Log entry: band gaps of crystals of space group R3m

The numbers in this table are calculated, not measured: band gaps for 7 crystals of space group R3m, from TPSS runs in VASP. The structures used here were relaxed with HSE06 first. The column for mean atomic mass is just taken from the formula, no calculation involved.

| crystal | mean atomic mass (u) | band gap (eV) |
|---|---|---|
| Sc2SeC | 45 | 0.8 |
| ZnHg2PbS4 | 100 | 0.6 |
| CuCSN | 30 | 2.4 |
| ZnHg2PbSe4 | 124 | 0.2 |
| Cu4Se3C4SN4 | 39 | 2.1 |
| CuSeCN | 42 | 2.0 |
| ZnHg2PbTe4 | 148 | 0.3 |

CuCSN comes out with the largest band gap, 2.4 eV. The smallest band gap belongs to ZnHg2PbSe4, at 0.2 eV. Roughly speaking, mean atomic mass runs against band gap: a larger band gap mostly goes with a lower mean atomic mass. Compare ZnHg2PbTe4 with ZnHg2PbSe4: band gap is 0.3 eV and 0.2 eV, mean atomic mass is 148 u and 124 u. So ZnHg2PbTe4 has the larger band gap but the higher mean atomic mass. On average, the band gap is 2.2 eV for the 3 crystals that contain copper and 0.5 eV for the others. One caveat: calculations of this type can't tell whether all of these crystals can be made, and some are only on paper.